## Computed change in volume per atom, substitution energy and distance to the site's neighbours across yttrium-doped crystals

We report the change in volume per atom, substitution energy and distance to the site's neighbours of 7 yttrium-doped crystals, calculated at the r2SCAN+SOC level with the unnamed code.

```
crystal   crystal structure                     defect  change in volume (%)  substitution energy (eV)  mean distance to neighbours (Å)
Sc9ZrIn2             P4/mmm  Y-doped, cell of 24 atoms                 1.288                       0.3                           3.2608
W                       bcc  Y-doped, cell of 32 atoms                 1.417                       2.4                           2.8277
LiZrAlPd              F-43m  Y-doped, cell of 32 atoms                 1.635                       0.4                           2.8145
KCuH3                I4/mcm  Y-doped, cell of 40 atoms                -3.509                      -2.3                           2.4248
Sc4C3                 I-43d  Y-doped, cell of 56 atoms                 1.056                       0.8                           2.3818
ScN               rock salt  Y-doped, cell of 54 atoms                 1.118                       1.0                           2.3251
LuH2               fluorite  Y-doped, cell of 24 atoms                 1.659                      -0.1                           2.2204
```

The distance to the site's neighbours does not follow the substitution energy in any obvious way here. Among these crystals, Y-doped W has the highest substitution energy (2.4 eV) and Y-doped KCuH3 the lowest (-2.3 eV). The defects are neutral, and their energies refer to atoms exchanged with the pure elements.